The following table contains 10 crystals of space group P4/mmm. For each, the Young's modulus, elastic constant C13 and elastic constant C11 were computed with SevenNet-l3i5 in SevenNet. Whether all of these crystals can actually be prepared is not determined by the calculations, and several of them exist only on paper.

```
crystal    Young's modulus (GPa)  C13 (GPa)  C11 (GPa)
Ca2TaAlO6                  245.9         99     376.07
CaSn2PbO6                  197.8         81     271.54
NaLaTa2O6                  158.7        100     351.15
AlNi5As                    151.8        164     236.00
TiNiSi2                    135.3        111     186.32
NbV3                       113.7        143     230.60
TiPbTeO2                    82.7         26     220.78
Ga2Ir                       74.9        105     226.72
LaScIn6                     36.9         45      66.12
CsRbBr2                     15.5          6      29.91
```

No crystal in the table exceeds the Young's modulus of Ca2TaAlO6, which is 245.9 GPa, and none falls below that of CsRbBr2, which is 15.5 GPa. As a rule, the crystals whose elastic constant C11 is higher are also those whose Young's modulus is higher. The tendency is not without exceptions. The tendency does not hold for Ga2Ir and TiNiSi2: with 226.72 GPa the elastic constant C11 of Ga2Ir is higher than the 186.32 GPa of TiNiSi2, while the Young's modulus of Ga2Ir, 74.9 GPa, is lower than that of TiNiSi2, 135.3 GPa. Averaged over the 4 crystals that contain oxygen, the Young's modulus is 171.3 GPa. For the others, the average is 88.0 GPa.